# Computed minimum direct gap and effective hole mass, crystals of three elements

For 10 crystals of three elements, the table gives the minimum direct gap and effective hole mass as calculated with r2SCAN in VASP 6.6.1. All structures come from a prior relaxation with PBEsol. The mean atomic mass is not a calculated result. It follows from the formula.

| crystal | structure | minimum direct gap (eV) | mean atomic mass (u) | hole mass (mₑ) |
|---|---|---|---|---|
| CaTiO3 | cubic perovskite | 2.792 | 27 | 1.15 |
| ScAsO4 | I4_1/a | 4.245 | 31 | 1.63 |
| MgSc2S4 | spinel | 1.999 | 35 | 0.59 |
| Si4PbC5 | I-4 | 2.757 | 38 | 0.48 |
| Hf3TiO8 | Pmm2 | 3.276 | 59 | 1.56 |
| LaLuO3 | P3m1 | 4.900 | 72 | 1.24 |
| Cd2PI | R3m | 0.462 | 96 | 0.18 |
| InAlSb2 | P3m1 | 0.927 | 96 | 0.14 |
| Ag2PbS2 | P-3m1 | 0.645 | 97 | 0.96 |
| CdPbSe2 | Pmn2_1 | 1.331 | 119 | 0.36 |

For minimum direct gap, the values run between 0.462 eV for Cd2PI and 4.900 eV for LaLuO3. As a rule, where the minimum direct gap is larger, the effective hole mass is larger too. Compare Si4PbC5 with Ag2PbS2: Si4PbC5 has the larger minimum direct gap, 2.757 eV against 0.645 eV, while its effective hole mass of 0.48 mₑ is smaller than the 0.96 mₑ of Ag2PbS2.